# Calculated values of density and minimum direct gap for crystals of space group P3m1

Calculated density and minimum direct gap of 11 crystals of space group P3m1 are collected in the table. All values were obtained with PBE in SIESTA.

| crystal | density (g/cm³) | minimum direct gap (eV) |
|---|---|---|
| Cd3Hg5S8 | 6.4 | 0.153 |
| AlIn3N4 | 5.9 | 0.186 |
| ZnHgSeS | 6.3 | 0.522 |
| LiGaO2 | 4.0 | 0.656 |
| ZnSiN2 | 4.7 | 0.681 |
| MgZn5Cd2Te8 | 5.1 | 0.923 |
| ZrSi5C6 | 3.6 | 1.010 |
| MgCdTe2 | 4.6 | 1.379 |
| ScAl2InN4 | 4.3 | 1.555 |
| Mg2Zn4SeS5 | 3.5 | 1.933 |
| ScGaN2 | 4.4 | 2.156 |

Where the density is higher, the minimum direct gap is usually smaller. The trend does not hold for MgCdTe2 and LiGaO2. Although the density of MgCdTe2 is higher (4.6 g/cm³ compared with 4.0 g/cm³), its minimum direct gap is larger, at 1.379 eV against 0.656 eV. ScGaN2 and ZrSi5C6 likewise do not follow the tendency. The density is higher for ScGaN2 (4.4 g/cm³) than for ZrSi5C6 (3.6 g/cm³), whereas the minimum direct gap is larger for ScGaN2 (2.156 eV) than for ZrSi5C6 (1.010 eV). The minimum direct gap is largest for ScGaN2 (2.156 eV) and smallest for Cd3Hg5S8 (0.153 eV).